# Calculated effective electron mass and effective hole mass of crystals that contain cadmium

Values of effective electron mass and effective hole mass were computed with PBE in Elk 10.4.9 for 8 crystals that contain cadmium. They are listed below. All structures used here had previously been relaxed with PBEsol. The mean atomic mass given in the table is obtained from the formula, not from the calculations.

<table>
<tr><th>crystal</th><th>electron mass (mₑ)</th><th>mean atomic mass (u)</th><th>hole mass (mₑ)</th></tr>
<tr><td>CaCd2As2 (P-3m1)</td><td>0.04</td><td>82.9</td><td>0.083</td></tr>
<tr><td>CdTe (zinc blende)</td><td>0.06</td><td>120.0</td><td>0.154</td></tr>
<tr><td>CdSe (wurtzite)</td><td>0.07</td><td>95.7</td><td>0.196</td></tr>
<tr><td>CdTe (wurtzite)</td><td>0.07</td><td>120.0</td><td>0.189</td></tr>
<tr><td>MgZnCdTe3 (P3m1)</td><td>0.11</td><td>97.5</td><td>0.236</td></tr>
<tr><td>CdZnS2 (P-4m2)</td><td>0.15</td><td>60.5</td><td>0.335</td></tr>
<tr><td>MgCdSeS (P3m1)</td><td>0.17</td><td>61.9</td><td>0.512</td></tr>
<tr><td>MgZnCdS3 (P3m1)</td><td>0.19</td><td>49.7</td><td>0.468</td></tr>
</table>

The effective hole mass and the effective electron mass tend to increase together: crystals with a larger effective hole mass mostly have a larger effective electron mass. The trend is broken by MgCdSeS and MgZnCdS3. With 0.512 mₑ, MgCdSeS has a larger effective hole mass than MgZnCdS3 with 0.468 mₑ, but the effective electron mass of MgCdSeS (0.17 mₑ) is smaller than that of MgZnCdS3 (0.19 mₑ). The mean effective hole mass is 0.438 mₑ for the 3 crystals that contain sulfur and 0.172 mₑ for all other crystals in the table. The largest effective hole mass in the table is that of MgCdSeS, 0.512 mₑ, and the smallest is that of CaCd2As2, 0.083 mₑ.